# Computed band gaps of crystals of space group Pm-3m

This file holds band gaps for 14 crystals of space group Pm-3m. The values come from HSE06@PBE calculations run in GPAW. Structure relaxation was done with r2SCAN prior to the calculations listed here. The column for mean atomic mass is taken from the formula. No calculation was needed for it.

```
crystal,mean atomic mass (u),band gap (eV)
Ca3AsBr3,62.12,2.7
K3SeF,43.05,3.2
K3IO,52.04,2.6
Ca3MgF8,24.71,8.7
Pb4TeSe3,149.16,0.6
K3TeF,52.78,3.3
CaZn3F8,32.35,6.1
Hf3SnO8,65.18,2.2
Mg3TeC,42.51,1.4
CaMg3F8,22.08,8.6
Na3ClO,24.08,3.7
Mg3SiTe,45.72,1.0
K3SF,33.67,3.5
K3BrO,42.64,2.4
```

- The band gap is largest for Ca3MgF8 and smallest for Pb4TeSe3. The values are 8.7 eV and 0.6 eV.
- As a rule of thumb, a larger band gap comes with a lower mean atomic mass in this table. Some crystals do not follow it.
- The trend does not hold for K3TeF and Mg3TeC. Band gap: 3.3 eV for K3TeF, 1.4 eV for Mg3TeC. Mean atomic mass: 52.78 u for K3TeF, 42.51 u for Mg3TeC. So K3TeF has the larger band gap, but its mean atomic mass is higher.
- Replacing one element by the next one down its group does not move the band gap steadily in one direction: K3SF 3.5 eV, K3SeF 3.2 eV, K3TeF 3.3 eV.